### A comparison of lattice parameter c and density across crystals of space group Pna2_1

The following table lists 17 crystals of space group Pna2_1 together with their lattice parameter c and density, values that were obtained from PBEsol calculations carried out in GPAW.

```json
[
  {"crystal": "SiO2", "c (Å)": 5.0302, "density (g/cm³)": 2.224},
  {"crystal": "MgSiP2", "c (Å)": 6.3288, "density (g/cm³)": 2.273},
  {"crystal": "LiGaS2", "c (Å)": 6.2448, "density (g/cm³)": 2.898},
  {"crystal": "ZnCl2", "c (Å)": 6.0834, "density (g/cm³)": 3.031},
  {"crystal": "MgSiN2", "c (Å)": 5.0029, "density (g/cm³)": 3.115},
  {"crystal": "BeSiN2", "c (Å)": 4.6906, "density (g/cm³)": 3.206},
  {"crystal": "MgSiAs2", "c (Å)": 6.5981, "density (g/cm³)": 3.571},
  {"crystal": "ZnP2", "c (Å)": 4.9742, "density (g/cm³)": 3.638},
  {"crystal": "CsAlSiO4", "c (Å)": 5.4236, "density (g/cm³)": 3.642},
  {"crystal": "MgSiSb2", "c (Å)": 7.1706, "density (g/cm³)": 4.120},
  {"crystal": "CdP2", "c (Å)": 5.1576, "density (g/cm³)": 4.236},
  {"crystal": "MgGeN2", "c (Å)": 5.1886, "density (g/cm³)": 4.369},
  {"crystal": "ZnSiN2", "c (Å)": 5.0326, "density (g/cm³)": 4.895},
  {"crystal": "AlAgO2", "c (Å)": 5.4679, "density (g/cm³)": 5.471},
  {"crystal": "InAlN2", "c (Å)": 5.3650, "density (g/cm³)": 5.542},
  {"crystal": "ZnGeN2", "c (Å)": 5.1975, "density (g/cm³)": 6.054},
  {"crystal": "ZnSnN2", "c (Å)": 5.4596, "density (g/cm³)": 6.604}
]
```

The highest density in the table is found for ZnSnN2, namely 6.604 g/cm³, and the lowest for SiO2, namely 2.224 g/cm³. In this table, the lattice parameter c and the density do not appear to be related in any clear way. The 7 crystals that contain nitrogen have a mean density of 4.826 g/cm³, while the remaining ones have a mean of 3.510 g/cm³.